The table below lists the band gap and surface energy of 11 films that contain oxygen. All values were calculated with revPBE in SIESTA.

```
crystal        crystal structure    film  band gap (eV)  surface energy (J/m²)
HfO2(100)               P4_2/nmc   9.0 Å           3.19                  1.363
TcO2(010)                 P2_1/c   7.1 Å           0.00                  1.352
HfGeO4(10-10)             P6_3mc   5.2 Å           1.24                  1.057
In2O3(0001)                 R-3c   9.8 Å           1.35                  0.955
YTaO4(100)                 I-4m2   6.0 Å           1.69                  0.765
LaCuSbO(101)              P4/nmm   7.6 Å           0.00                  0.656
Sr2VO4(001)               I4/mmm   6.4 Å           0.00                  0.626
Nb2O5(100)                  C2/m   6.5 Å           1.85                  0.578
Ta2O5(010)                  Pmmn  19.7 Å           1.10                  0.565
TiO2(001)                   C2/m  12.5 Å           2.46                  0.321
NaBiO2(001)                 C2/c   7.2 Å           1.34                  0.311
```

In2O3(0001) and NaBiO2(001) have nearly the same band gap (1.35 eV and 1.34 eV) but clearly different surface energies: 0.955 J/m² and 0.311 J/m². Sorting the table by band gap does not bring the surface energy into any recognizable order.